**Crystals of space group Pmn2_1: formation energy and Debye temperature**

The table lists the formation energy and Debye temperature of 7 crystals of space group Pmn2_1, calculated with PET-OMat-S in UPET 0.3.1. The column for mean atomic mass is derived from the formula, not from the calculations.

```
crystal     formation energy (eV/atom)  mean atomic mass (u)  elastic Debye temperature (K)
Cs2SnPbI6                        -1.13                 135.3                           88.9
TiNiGe2                          -0.32                  63.0                          294.5
PdPtSi2                          -0.61                  89.4                          346.9
HfTiNi2Sn2                       -0.58                  96.9                          357.3
FeNiGe2                          -0.17                  64.9                          397.6
FeCoNiCu                          0.07                  59.3                          413.3
NiMoSi2                          -0.30                  52.7                          476.6
```

Crystals with a higher Debye temperature tend to have a higher formation energy as well. A departure from this pattern appears for PdPtSi2 and TiNiGe2. The Debye temperature is higher for PdPtSi2 (346.9 K) than for TiNiGe2 (294.5 K), yet the formation energy is lower for PdPtSi2 (-0.61 eV/atom) than for TiNiGe2 (-0.32 eV/atom). Of all crystals listed, NiMoSi2 has the highest Debye temperature (476.6 K), while Cs2SnPbI6 has the lowest Debye temperature (88.9 K).